Each row of the table is one of 8 films with (100) faces that contain oxygen. The columns give the mean nearest-neighbour distance and surface energy. All entries were obtained with MACE-MPA-0 in MACE.

```
crystal          crystal structure    film  mean nearest-neighbour distance (Å)  surface energy (J/m²)
Ti2CO2(100)                  I-4m2   8.2 Å                               1.9490                  1.159
SiGeO4(100)                P-42_1m   8.7 Å                               1.7830                  0.954
Na3BiO4(100)                 I-42m  10.5 Å                               2.1300                  0.633
SiO2(100)                     P2_1   4.4 Å                               1.6417                  0.572
ZrO2(100)                 P4_2/mnm   9.7 Å                               2.0313                  0.995
MgCu2O3(100)                  Pmmn   8.0 Å                               1.9063                  0.790
AlIn2Cu3O6(100)               C2/m  21.1 Å                               1.9069                  1.585
YAlO3(100)                    Pnma   5.3 Å                               1.9242                  1.206
```

No clear tendency links the mean nearest-neighbour distance to the surface energy here.